**Computed volume per atom and density of crystals of space group Imma that contain nitrogen**

Using VASP with r2SCAN, we calculated the volume per atom and density of 16 crystals of space group Imma that contain nitrogen. Here are the numbers. These results do not tell us which of the crystals can be made. Some of them exist only on paper.

| crystal | volume per atom (Å³) | density (g/cm³) |
|---|---|---|
| CaMgHN | 13.49 | 2.4 |
| Si2GeN4 | 8.80 | 5.0 |
| In2TeN | 28.65 | 5.4 |
| Si2SnN4 | 9.87 | 5.6 |
| La2AsN | 24.14 | 6.3 |
| LaZrNO2 | 14.14 | 6.5 |
| Zr3TiN4 | 11.53 | 6.8 |
| TiNbN2 | 10.15 | 6.9 |
| HfSi2N4 | 9.98 | 6.9 |
| Zr3NbN4 | 11.73 | 7.5 |
| ZrNbN2 | 11.37 | 7.7 |
| Nb2CN | 11.04 | 8.0 |
| LaHfNO2 | 13.78 | 8.8 |
| Hf2GeN4 | 12.19 | 9.5 |
| Hf2TiNbN4 | 10.86 | 10.6 |
| HfNbN2 | 11.13 | 11.2 |

Looking at the volume per atom, In2TeN comes out on top with 28.65 Å³, and Si2GeN4 comes last with 8.80 Å³. The volume per atom and the density appear unrelated in this table, at least in any clear way. The density of a crystal equals its mean atomic mass divided by its volume per atom, and a factor of 1.6605 converts u per Å³ into g/cm³. On average, the volume per atom is 17.35 Å³ for the 3 crystals that contain lanthanum and 12.37 Å³ for all others.